**Calculated density and mean nearest-neighbour distance for crystals of space group P-43m that contain carbon**

Using GPAW and rSCAN, the density and mean nearest-neighbour distance were calculated for 8 crystals of space group P-43m that contain carbon. The results are tabulated below. The mean atomic mass requires no calculation beyond the chemical formula of each crystal.

| crystal | density (g/cm³) | mean nearest-neighbour distance (Å) | mean atomic mass (u) |
|---|---|---|---|
| Ge7C | 5.46 | 2.2321 | 65.05 |
| Si4Ge3C | 3.93 | 2.1539 | 42.78 |
| Ge3C5 | 5.67 | 1.7758 | 34.74 |
| Si4GeC3 | 3.62 | 1.9955 | 27.63 |
| Si7C | 2.51 | 2.1306 | 26.08 |
| Si5C3 | 2.93 | 1.9886 | 22.06 |
| Si3C5 | 3.27 | 1.7417 | 18.04 |
| SiC7 | 3.41 | 1.6267 | 14.02 |

The largest mean nearest-neighbour distance in the table belongs to Ge7C (2.2321 Å), and the smallest to SiC7 (1.6267 Å). Crystals with a higher mean atomic mass tend to have a larger mean nearest-neighbour distance as well, although the trend is not without exceptions. The trend does not hold for Ge3C5 and Si7C. Although the mean atomic mass of Ge3C5 is higher (34.74 u compared with 26.08 u), its mean nearest-neighbour distance of 1.7758 Å is smaller than the 2.1306 Å of Si7C.